# Density and formation energy calculated for crystals that contain rhodium

The 9 crystals that contain rhodium in the table below were treated with PBEsol in GPAW, and their calculated density and formation energy are listed.

```json
[
  {"crystal": "PtRhRu2", "structure": "P4mm", "density (g/cm³)": 15.0, "formation energy (eV/atom)": -0.001},
  {"crystal": "MnRhS4", "structure": "P2_1/c", "density (g/cm³)": 5.7, "formation energy (eV/atom)": -0.692},
  {"crystal": "RhPb2", "structure": "I4/mcm", "density (g/cm³)": 13.2, "formation energy (eV/atom)": -0.109},
  {"crystal": "Fe3Rh3SiGe2", "structure": "P-6", "density (g/cm³)": 8.8, "formation energy (eV/atom)": -0.298},
  {"crystal": "Li4ZnRh2Pb", "structure": "R3m", "density (g/cm³)": 7.2, "formation energy (eV/atom)": -0.270},
  {"crystal": "YRh5", "structure": "P6/mmm", "density (g/cm³)": 10.1, "formation energy (eV/atom)": -0.272},
  {"crystal": "Li4RhH4", "structure": "I4/m", "density (g/cm³)": 2.8, "formation energy (eV/atom)": -0.439},
  {"crystal": "CaRh2Si2", "structure": "I4/mmm", "density (g/cm³)": 6.1, "formation energy (eV/atom)": -0.995},
  {"crystal": "RhBi2", "structure": "P2_1/c", "density (g/cm³)": 11.9, "formation energy (eV/atom)": -0.218}
]
```

Broadly speaking, the formation energy follows the density: where one is higher, the other is usually higher. This tendency is not without exceptions. CaRh2Si2 has a higher density than Li4RhH4 (6.1 g/cm³ against 2.8 g/cm³), yet its formation energy is lower (-0.995 eV/atom against -0.439 eV/atom).